Calculations with PBE in GPAW gave the work function, density of states near the Fermi level and surface energy of 15 films that contain oxygen. The table shows the results.

```
crystal        crystal structure    film  work function (eV)  DOS within 0.2 eV of the Fermi level (states/eV per atom)  surface energy (J/m²)
Nb2CO(11-20)               P-6m2   7.5 Å               3.983                                                      0.641                    2.5
VO2(100)                P4_2/mnm   4.6 Å               5.519                                                      0.412                    0.6
Sr2CrO4(001)              I4/mmm   6.4 Å               2.657                                                      0.460                    0.6
RuO2(001)                 rutile   4.7 Å               4.499                                                      0.727                    1.9
CuAgO2(010)                 C2/m   4.2 Å               5.183                                                      1.160                    1.4
Na2SeO(110)               P4/mmm   4.1 Å               3.987                                                      1.051                    0.3
IrO2(100)               P4_2/mnm   6.8 Å               6.351                                                      0.799                    1.9
CuO(101)                P4_2/mmc  10.2 Å               5.447                                                      0.621                    0.6
WO2(001)                  rutile   5.4 Å               3.868                                                      0.189                    1.2
HfWO4(100)                 I-4m2   6.0 Å               3.972                                                      0.426                    1.0
Ta3WO8(010)                 Cmmm   3.5 Å               5.143                                                      0.421                    1.2
CoPtO2(11-20)               R-3m   5.7 Å               4.892                                                      0.631                    1.5
FeSbO4(110)               I4_1md   4.7 Å               6.533                                                      0.200                    0.8
TiWO4(100)                 I-4m2   7.9 Å               3.881                                                      0.146                    0.8
LaCuSbO(100)              P4/nmm   4.1 Å               4.400                                                      0.779                    0.6
```

The density of states near the Fermi level ranges from 0.146 states/eV per atom for TiWO4(100) to 1.160 states/eV per atom for CuAgO2(010). The work function and the density of states near the Fermi level appear unrelated in this table. Crystals that contain tungsten number 4. On average their density of states near the Fermi level is 0.295 states/eV per atom, against 0.680 states/eV per atom for the others.